We calculated minimum direct gap, lattice parameter a and density for 6 crystals of space group P4/nmm that contain fluorine. The method was PBE and the program was SIESTA 5.4.2. The results are collected in the table below.

```
crystal  minimum direct gap (eV)  a (Å)  density (g/cm³)
BaBrF                       5.27   4.55             5.01
SrBrF                       5.06   4.28             4.52
SrClF                       6.18   4.15             3.91
PbClF                       3.44   4.14             6.98
LaOF                        4.75   4.10             5.88
CaClF                       5.88   3.92             2.99
```

BaBrF has the largest lattice parameter a in the table, 4.55 Å. At the other end, CaClF has the smallest lattice parameter a, 3.92 Å. The lattice parameter a does not follow the density in any obvious way. Neither one rises or falls with the other across the table.